Listed below are the change in volume per atom and substitution energy of 13 germanium-doped crystals that contain nickel. None of the values is taken from experiment: each was calculated with PET-OMat-S, with UPET used for the runs.

| crystal | crystal structure | defect | change in volume (%) | substitution energy (eV) |
|---|---|---|---|---|
| Co2NiS4 | spinel | Ge-doped, cell of 28 atoms | 2.381 | 0.55 |
| Co3NiSi8 | Pmmm | Ge-doped, cell of 24 atoms | 1.302 | 0.65 |
| NiSi2 | fluorite | Ge-doped, cell of 24 atoms | 1.128 | 0.41 |
| Ta6Ni16Si7 | Fm-3m | Ge-doped, cell of 29 atoms | 0.854 | 1.13 |
| CoNi3MoSi7 | R3m | Ge-doped, cell of 36 atoms | 0.741 | 0.43 |
| CoNiSi4 | P4/nmm | Ge-doped, cell of 48 atoms | 0.614 | 0.58 |
| Al4NiCu | P3m1 | Ge-doped, cell of 24 atoms | 0.614 | 0.48 |
| Co4NiSi10 | R-3m | Ge-doped, cell of 45 atoms | 0.590 | 0.53 |
| HfNi2Si2 | I4/mmm | Ge-doped, cell of 45 atoms | 0.478 | 0.74 |
| Al6Co3NiRu2 | Pmmm | Ge-doped, cell of 24 atoms | 0.215 | 0.81 |
| AlNi | CsCl type | Ge-doped, cell of 32 atoms | 0.204 | 1.07 |
| FeNiAs4 | R-3m | Ge-doped, cell of 24 atoms | -0.128 | 0.00 |
| ScNiSb | half-Heusler | Ge-doped, cell of 24 atoms | -1.244 | 0.44 |

Of the crystals listed, Ge-doped Ta6Ni16Si7 has the highest substitution energy (1.13 eV), while Ge-doped FeNiAs4 has the lowest substitution energy (0.00 eV). If the crystals are sorted by substitution energy, the values of change in volume per atom show no recognisable trend.